**Lithium-doped crystals and their calculated substitution energy and maximum gap near the Fermi level**

Calculations with PBEsol in VASP 6.6.1 supply the substitution energy and maximum gap near the Fermi level of 13 lithium-doped crystals, and these values make up the table below.

```
crystal	crystal structure	defect	substitution energy (eV)	max. gap near the Fermi level (eV)
NaF	rock salt	Li-doped, cell of 32 atoms	-0.2	6.246
NaLaO2	R-3m	Li-doped, cell of 28 atoms	-0.1	3.942
MgZnO2	P4/mmm	Li-doped, −1.5% biaxial strain in the (001) plane, cell of 32 atoms	-0.4	2.177
Ta2Cd2O7	Fd-3m	Li-doped, cell of 44 atoms	0.5	2.165
AlCuO2	R-3m	Li-doped, cell of 28 atoms	-1.9	2.096
ZnS	P6_3mc	Li-doped, cell of 36 atoms	0.5	2.094
Mg3Te2Se	Imm2	Li-doped, cell of 30 atoms	1.2	1.905
MgZn2O3	Cm	Li-doped, cell of 36 atoms	0.8	1.789
MgZn3O4	P3m1	Li-doped, −2% biaxial strain in the (0001) plane, cell of 32 atoms	0.4	1.419
ZnO	rock salt	Li-doped, cell of 32 atoms	-0.3	1.081
CaMg2Bi2	P-3m1	Li-doped, cell of 30 atoms	0.1	0.571
SnPb3Te4	R3m	Li-doped, cell of 32 atoms	-0.5	0.505
ZnNi3O4	R-3m	Li-doped, cell of 32 atoms	-2.7	0.271
```

The highest substitution energy in the table belongs to Li-doped Mg3Te2Se (1.2 eV), the lowest to Li-doped ZnNi3O4 (-2.7 eV). For these crystals, knowing the substitution energy tells us little about the maximum gap near the Fermi level. The 5 crystals that contain magnesium have a mean substitution energy of 0.4 eV, the others one of -0.6 eV. All defects considered here are neutral. Their energies are given for atoms exchanged with the pure elements.